**Minimum direct gap, Young's modulus, Debye temperature and Poisson's ratio for a set of crystals of three elements**

This entry records calculated minimum direct gap, Young's modulus, Debye temperature and Poisson's ratio for 17 crystals of three elements. All values were obtained with vdW-DF-C09 as implemented in SIESTA.

```
crystal                    minimum direct gap (eV)  Young's modulus (GPa)  elastic Debye temperature (K)  Poisson's ratio
GaAlSb2 (R3m)                                0.288                  74.23                         265.19           0.2652
Zn2AsI (R3m)                                 0.495                  38.81                         186.28           0.3442
GaAlAs2 (R3m)                                0.821                 100.62                         349.38           0.2589
RbTlH2 (P4/mmm)                              1.128                  30.67                         172.56           0.2675
AlPSe4 (I-4)                                 1.485                  42.13                         227.87           0.2625
PbTiO3 (cubic perovskite)                    1.659                 266.06                         512.60           0.2716
LaScO3 (P-6m2)                               1.705                  95.66                         368.16           0.3612
Cs2HgSe (Heusler)                            2.042                  28.21                         131.96           0.3098
Ca2SO (P4/mmm)                               2.183                 131.56                         542.07           0.2029
MgGeN2 (R-3m)                                2.515                 364.52                         829.74           0.1708
ZrNF (half-Heusler)                          3.696                 192.45                         512.35           0.3497
LuGaO3 (cubic perovskite)                    3.736                 270.97                         516.54           0.2716
HfNF (half-Heusler)                          4.115                 145.52                         337.53           0.3826
Cs2BrF (P4/mbm)                              4.365                  26.36                         153.78           0.2956
Sr2SiO4 (I4/mmm)                             4.680                 216.75                         585.98           0.2429
Cs2ClF (P4/mbm)                              5.163                  31.16                         176.33           0.2799
CaSiF6 (Fm-3m)                               7.351                  73.21                         449.19           0.3244
```

The highest Young's modulus in the table belongs to MgGeN2, at 364.52 GPa. The lowest belongs to Cs2BrF, at 26.36 GPa. In most cases, a crystal with a higher Young's modulus also has a higher Debye temperature. HfNF and CaSiF6 run against this tendency. HfNF has the higher Young's modulus of the two (145.52 GPa against 73.21 GPa), yet its Debye temperature is lower (337.53 K against 449.19 K). The same departure is seen for PbTiO3 relative to Ca2SO. Although PbTiO3 has the higher Young's modulus (266.06 GPa against 131.56 GPa for Ca2SO), its Debye temperature, 512.60 K, is lower than that of Ca2SO, which is 542.07 K. For the 3 entries that contain nitrogen, the Young's modulus averages 234.16 GPa. The remaining entries average 101.89 GPa.